Calculations with r2SCAN in the unnamed code gave gap between filled and empty levels, maximum shift of a host atom and outward shift of the neighbours for 14 point defects in crystals that contain silicon. The results are listed below.

```
crystal      crystal structure                                             defect  gap between filled and empty levels (eV)  max. shift of a host atom (Å)  mean outward shift of neighbours (Å)
Lu2Si2O7              P4_12_12                       Si vacancy, cell of 43 atoms                                     1.533                            1.5                                 -0.23
Si3Ge                     P3m1        Si vacancy (next to 4 Si), cell of 71 atoms                                     0.000                            2.3                                 -0.60
Si2Ge3SnN8                  Pm          N vacancy (site 4 of 8), cell of 27 atoms                                     0.000                            0.4                                 -0.09
Si3Ge3N8                    Cc  Si-on-Ge antisite (site 1 of 3), cell of 28 atoms                                     3.974                            0.1                                 -0.08
SiGe3O8                     C2          O vacancy (site 3 of 4), cell of 23 atoms                                     4.633                            0.5                                 -0.29
Si3Ge4Sn                 P-43m                       Ge vacancy, cell of 31 atoms                                     0.000                            1.5                                 -0.43
SiTe2                        –                Si vacancy, sheet, cell of 23 atoms                                     1.279                            1.1                                 -0.30
SiGe2Sn3N8                  Pm  Sn-on-Ge antisite (site 2 of 2), cell of 28 atoms                                     1.379                            0.2                                  0.14
Si3GeO8                     C2          O vacancy (site 3 of 4), cell of 23 atoms                                     5.269                            0.8                                 -0.29
Si3Ge6SnPb2               P31m                       Pb vacancy, cell of 35 atoms                                     0.000                            0.7                                 -0.60
Si2Ge                       Cm         Si vacancy (site 3 of 8), cell of 23 atoms                                     0.000                            0.2                                 -0.10
SiC4                      R-3m                 C-on-Si antisite, cell of 70 atoms                                     1.523                            0.2                                 -0.19
Zn2SiO4                  I-42d                       Si vacancy, cell of 27 atoms                                     1.082                            0.4                                  0.21
Si6GeSnO16                  C2          O vacancy (site 2 of 8), cell of 23 atoms                                     4.222                            1.0                                 -0.35
```

Sorted by maximum shift of a host atom, the crystals show a mostly falling outward shift of the neighbours. A crystal with a larger maximum shift of a host atom usually has a smaller outward shift of the neighbours. The Si vacancy in Lu2Si2O7 and the Pb vacancy in Si3Ge6SnPb2 break the trend. The maximum shift of a host atom is larger for the Si vacancy in Lu2Si2O7 (1.5 Å) than for the Pb vacancy in Si3Ge6SnPb2 (0.7 Å). The outward shift of the neighbours is larger for the Si vacancy in Lu2Si2O7 (-0.23 Å) than for the Pb vacancy in Si3Ge6SnPb2 (-0.60 Å). Of the crystals in the table, 3 contain nitrogen. Mean maximum shift of a host atom of this group: 0.2 Å. Mean maximum shift of a host atom of the others: 0.9 Å.